**Computed minimum direct gaps for crystals of space group Cmmm**

For this sheet I ran PBE0 calculations in PySCF 2.15.1 on 10 crystals of space group Cmmm. The table gives the resulting minimum direct gaps. I did not relax the structures again, as this had been done beforehand with PBEsol. The column of mean atomic mass needs no calculation, since the formula determines it.

| crystal | mean atomic mass (u) | minimum direct gap (eV) |
|---|---|---|
| TiSiO4 | 23.32 | 3.343 |
| ZrSiO4 | 30.55 | 3.677 |
| TiGeO4 | 30.75 | 3.495 |
| SnSiO4 | 35.13 | 4.478 |
| ZrGeO4 | 37.98 | 3.624 |
| HfSiO4 | 45.10 | 4.266 |
| HfTiO4 | 48.39 | 4.539 |
| HfGeO4 | 52.52 | 3.946 |
| ZrHfO4 | 55.62 | 5.981 |
| HfSnO4 | 60.20 | 4.621 |

I find the largest minimum direct gap for ZrHfO4 (5.981 eV) and the smallest for TiSiO4 (3.343 eV). Crystals with a higher mean atomic mass mostly have a larger minimum direct gap as well. One counterexample is HfGeO4 compared with SnSiO4. Its mean atomic mass is higher (52.52 u versus 35.13 u), while its minimum direct gap is smaller (3.946 eV versus 4.478 eV). The 5 crystals that contain hafnium have a mean minimum direct gap of 4.671 eV. For the others the mean is 3.723 eV.